# Calculated maximum gap near the Fermi level, maximum shift of a host atom and outward shift of the neighbours of point defects in crystals that contain aluminium

The table below lists the maximum gap near the Fermi level, maximum shift of a host atom and outward shift of the neighbours of 6 point defects in crystals that contain aluminium, as they were calculated with PBE in VASP.

```
crystal    crystal structure                                             defect  max. gap near the Fermi level (eV)  max. shift of a host atom (Å)  mean outward shift of neighbours (Å)
Y3Sc2AlN6               P3m1          N vacancy (site 5 of 6), cell of 35 atoms                                 0.6                            0.1                                 0.098
AlIn5P6                   Pm  Al-on-In antisite (site 1 of 5), cell of 24 atoms                                 0.8                            0.2                                -0.132
Al2GaAs3                P3m1  Ga-on-Al antisite (site 3 of 4), cell of 36 atoms                                 0.9                            0.0                                 0.009
AlInO3                   R3c                        O vacancy, cell of 39 atoms                                 1.6                            0.4                                -0.023
Ga3AlN4                 P3m1          N vacancy (site 4 of 4), cell of 31 atoms                                 1.7                            0.1                                -0.054
ScAl2GaO6                 R3                Al-on-Sc antisite, cell of 40 atoms                                 4.1                            0.2                                -0.208
```

Crystals with a larger maximum gap near the Fermi level tended to have a smaller outward shift of the neighbours. This did not hold for the O vacancy in AlInO3 and the Al-on-In antisite in AlIn5P6. The maximum gap near the Fermi level of the O vacancy in AlInO3 was larger (1.6 eV against 0.8 eV), while its outward shift of the neighbours was larger (-0.023 Å against -0.132 Å). The maximum gap near the Fermi level ranged from 0.6 eV for the N vacancy in Y3Sc2AlN6 to 4.1 eV for the Al-on-Sc antisite in ScAl2GaO6.